# Volume per atom and density for crystals of four elements

Below are the volume per atom and density of 8 crystals of four elements. All values were calculated at the PBEsol level with Quantum ESPRESSO 7.5.

| crystal | structure | volume per atom (Å³) | density (g/cm³) |
|---|---|---|---|
| KHf2BiO6 | Amm2 | 13.91 | 8.4 |
| NbCuBr2F | P2/m | 19.73 | 5.6 |
| YScAl2O6 | R32 | 9.70 | 4.9 |
| Al2InSbAs2 | Imm2 | 26.37 | 4.6 |
| YScIn2N4 | P3m1 | 15.63 | 5.6 |
| TiTaAl5W | P4/mmm | 15.61 | 7.3 |
| MgFePbH6 | F-43m | 9.15 | 5.9 |
| SrSc2NbO6 | R32 | 12.51 | 4.9 |

Of the crystals listed, Al2InSbAs2 has the largest volume per atom, at 26.37 Å³, while MgFePbH6 has the smallest, at 9.15 Å³. Comparing the volume per atom with the density across the table, no consistent relation emerges.

In terms of per-atom quantities, density is the mean atomic mass divided by the volume per atom. Taking the mass in u and the volume in Å³, the result times 1.6605 is in g/cm³. A mean volume per atom of 12.04 Å³ is found for the 3 crystals that contain oxygen, compared with 17.30 Å³ for the remainder. YScIn2N4 and TiTaAl5W are practically equal in volume per atom (15.63 Å³, 15.61 Å³) yet differ clearly in density (5.6 g/cm³, 7.3 g/cm³).